We calculated the minimum direct gap and effective electron mass of 19 crystals that contain gallium with SCAN. The calculations were run in VASP, and the results are collected in the table below. All structures were first relaxed with PBEsol. Only then were the listed properties calculated, with a different method.

```
crystal     structure  minimum direct gap (eV)  electron mass (mₑ)
Ga2InAs2P       I-4m2                    0.681                0.05
GaInAsP            Cm                    0.419                0.05
AlGaInAs3        Pmm2                    0.719                0.06
AlGa5As6         P31m                    0.861                0.06
ScGa2In3N6         Cm                    1.119                0.14
K2NaGaAs2        Ibam                    1.332                0.15
AlGaIn2S6       P-6m2                    0.819                0.15
AlGa5N6          P31m                    2.641                0.21
AlGaIn2O6       P-6m2                    2.713                0.25
AlGa2InO6       P-3m1                    2.793                0.27
AlGaInP3         Pmm2                    1.602                0.28
AlGa5P6          P31m                    1.834                0.29
LuGa2InO6       P-3m1                    2.732                0.30
Al2GaN3          P3m1                    3.372                0.30
Zn2Al3GaO8         Cm                    2.853                0.33
ZnGa2Te4          I-4                    1.407                0.35
Sc3Ga2N5         R-3m                    2.018                0.48
ScAlGaInS6         R3                    2.196                0.55
AlGaCu2O4       P-3m1                    2.632                0.56
```

The effective electron mass and the minimum direct gap tend to go together here. Where the effective electron mass is larger, the minimum direct gap is mostly larger as well. One exception is ZnGa2Te4. Its effective electron mass is larger than that of AlGaIn2O6 (0.35 mₑ against 0.25 mₑ), yet its minimum direct gap is smaller (1.407 eV against 2.713 eV).